The workflow computed minimum direct gaps for 10 crystals that contain zinc. It used HSE03 as the method and the unnamed code as the program. The results are collected in the following table. The crystal structures were relaxed beforehand with r2SCAN. The column for mean atomic mass does not come from the calculations. It is derived from the formula of each crystal.

```
crystal             minimum direct gap (eV)  mean atomic mass (u)
Ti2ZnGeO6 (R3)                        2.635                    33
CaZnO2 (R-3m)                         3.701                    34
Zn3Al2SnO8 (Cm)                       3.386                    35
Mg2ZnCdO4 (P4/mmm)                    3.744                    36
Zn3AlInO6 (R3m)                       2.877                    39
ScZn3InO6 (R3m)                       2.815                    41
Zn3GaInO6 (R3m)                       2.571                    43
SrZn2AsP (P4mm)                       0.884                    65
Zn2Cd2HgS5 (R3m)                      1.451                    72
Zn2Pb3Te4Se (C2/m)                    0.749                   134
```

- The minimum direct gap is largest for Mg2ZnCdO4 (3.744 eV) and smallest for Zn2Pb3Te4Se (0.749 eV).
- The data show an inverse tendency. A larger minimum direct gap generally comes with a lower mean atomic mass.
- Mg2ZnCdO4 and Ti2ZnGeO6 are an example of an exception. Although the minimum direct gap of Mg2ZnCdO4 is larger, at 3.744 eV against 2.635 eV, its mean atomic mass is higher, at 36 u against 33 u.
- Consider the 7 crystals that contain oxygen. Their minimum direct gap averages 3.104 eV. The remaining crystals average 1.028 eV.

The results say nothing about whether every crystal can be made. Some of these crystals exist only on paper.